This table reports the band gaps of 8 crystals of four elements, calculated with HSE06@PBE using GPAW 26.7.0. Structural relaxation had been carried out separately with PBEsol, prior to the calculations reported here. As for the mean atomic mass, it is fixed by the formula and does not depend on the calculations.

| crystal | band gap (eV) | mean atomic mass (u) |
|---|---|---|
| Li3AgC2O6 (P1) | 4.173 | 20.7 |
| Si3GeN4O2 (P1) | 5.815 | 24.5 |
| Al3In2BN6 (Cm) | 2.771 | 33.8 |
| HfSi4GeN8 (I-4) | 3.892 | 34.0 |
| Sr2HfPbO6 (Fm-3m) | 4.364 | 65.7 |
| MgIn4HgS8 (F-43m) | 1.934 | 67.2 |
| CaZnAsI (Pmm2) | 1.762 | 76.8 |
| SbAsTe2S (Cm) | 0.452 | 96.8 |

- With 5.815 eV, Si3GeN4O2 shows the largest band gap in the table, while the smallest band gap, 0.452 eV, belongs to SbAsTe2S.
- Moving to entries with a larger band gap, one usually finds that the mean atomic mass is lower.
- Compared with Al3In2BN6, Sr2HfPbO6 has a larger band gap (4.364 eV vs. 2.771 eV) and still a higher mean atomic mass (65.7 u vs. 33.8 u), contrary to the trend.